Using GPAW with r2SCAN+D3(BJ), I obtained band gap, electron affinity and ionisation energy for 7 sheets that contain tellurium. These are listed in the table. I took the crystal structures from a previous relaxation with PBE+D3(BJ).

| crystal | form | band gap (eV) | electron affinity (eV) | ionisation energy (eV) |
|---|---|---|---|---|
| InTe | turned 180°, Te over Te | 1.58 | 3.862 | 5.438 |
| InCuTe2 | 2 layers | 0.76 | 3.889 | 4.645 |
| Bi3SbTe6 | single layer | 1.21 | 4.183 | 5.393 |
| Bi2Te3 | parallel, Te over Bi | 0.95 | 4.229 | 5.176 |
| Bi2Te2Se | single layer | 1.20 | 4.385 | 5.581 |
| BiSbTeSe2 | turned 180°, Se over Se | 1.03 | 4.563 | 5.597 |
| Bi2TeSe2 | single layer | 1.52 | 4.623 | 6.142 |

On the whole, a higher ionisation energy goes with a larger electron affinity in this table. InTe and Bi2Te3 are an exception. InTe has the higher ionisation energy (5.438 eV against 5.176 eV). Yet its electron affinity is smaller, at 3.862 eV against 4.229 eV.